# The electron affinity and minimum direct gap of sheets that contain nitrogen

The table below collects the electron affinity and minimum direct gap of 8 sheets that contain nitrogen, all of them calculated with HSE06@PBE in GPAW. The geometries on which these values rest were obtained earlier by relaxation with rev-vdW-DF2.

| crystal | form | electron affinity (eV) | minimum direct gap (eV) |
|---|---|---|---|
| Ge2NCl | single layer | 4.3 | 1.713 |
| Ge2IN | 2 layers | 4.1 | 1.448 |
| Ge2BrN | single layer | 4.1 | 1.700 |
| MoSiH4N2 | single layer | 3.9 | 3.236 |
| AsN | 2 layers | 3.1 | 2.653 |
| LiH2NO3 | single layer | 3.0 | 4.519 |
| InB2N3 | 2 layers | 2.6 | 3.633 |
| BN | parallel, B over B | 1.0 | 5.479 |

The largest minimum direct gap in the table belongs to BN and the smallest to Ge2IN, the two values being 5.479 eV and 1.448 eV. The electron affinity broadly moves against the minimum direct gap, so that crystals whose minimum direct gap is larger tend to have an electron affinity that is smaller. A departure from this tendency is seen for Ge2NCl and Ge2IN. Of the two, Ge2NCl has the larger minimum direct gap, 1.713 eV compared with 1.448 eV, whereas its electron affinity, 4.3 eV, is larger than the 4.1 eV of Ge2IN. The 3 crystals that contain germanium have a mean minimum direct gap of 1.620 eV, whereas the others average 3.904 eV.